Using r2SCAN as implemented in VASP, the maximum atomic spin moment, degree of spin polarisation near the Fermi level and Fermi velocity were calculated for 13 crystals of space group Pmm2. The results are shown below. These calculations start from structures that had already been relaxed with PBEsol.

```
crystal,max. spin moment of an atom (μB),degree of spin polarisation (%),mean Fermi velocity (×10⁵ m/s)
Co3Ir,1.935,38.2,3.418
Co2NiAg,1.981,66.9,3.108
KVTeO,2.201,68.4,4.427
CoCuAg2,2.018,29.3,6.127
MnFePdPt,3.955,49.4,4.990
CoNiPtRu,1.771,9.1,3.006
KVSO,1.880,100.0,3.048
TiTlSeO,0.385,46.6,4.029
VAuSeO,1.514,26.8,3.855
DyZrHf2,4.792,37.2,2.034
MgCrPBr,3.715,100.0,2.967
Co2AgIr,2.049,39.5,3.458
KVSeO,1.945,99.8,3.128
```

In this set, no crystal has a maximum atomic spin moment above that of DyZrHf2 (4.792 μB), and none has one below that of TiTlSeO (0.385 μB). Comparing the maximum atomic spin moment and the degree of spin polarisation near the Fermi level column, we find no clear trend between them. Compare Co3Ir with KVSeO. Their maximum atomic spin moments are almost equal, 1.935 μB and 1.945 μB, while their degrees of spin polarisation near the Fermi level differ clearly: 38.2 % against 99.8 %. When one element is replaced by the one below it in the periodic table, the maximum atomic spin moment goes up each time (KVSO 1.880 μB, KVSeO 1.945 μB, KVTeO 2.201 μB). Averaged over the 3 crystals that contain selenium, the maximum atomic spin moment is 1.281 μB, against 2.630 μB for the remaining crystals. Whether all of these crystals can be made is not something such calculations reveal. Some have only been studied on paper.